## Table of band gap and ionisation energy for single layers that contain selenium

Below are band gap and ionisation energy of 7 single layers that contain selenium, all computed with revPBE using PySCF 2.15.1. Relaxation of the structures was done earlier with PBE.

| crystal | band gap (eV) | ionisation energy (eV) |
|---|---|---|
| ZrSn3Se8 | 0.21 | 6.11 |
| ZrHf3Se8 | 0.66 | 5.71 |
| MoTeSe | 1.17 | 4.92 |
| WMoSe4 | 1.49 | 5.07 |
| Pt3Se4S2 | 1.56 | 5.71 |
| WMoSe2S2 | 1.61 | 5.32 |
| Pt3Se2S4 | 1.66 | 5.87 |

Sorting by the band gap gives no clear trend in the ionisation energy. The largest band gap belongs to Pt3Se2S4 (1.66 eV), the smallest to ZrSn3Se8 (0.21 eV).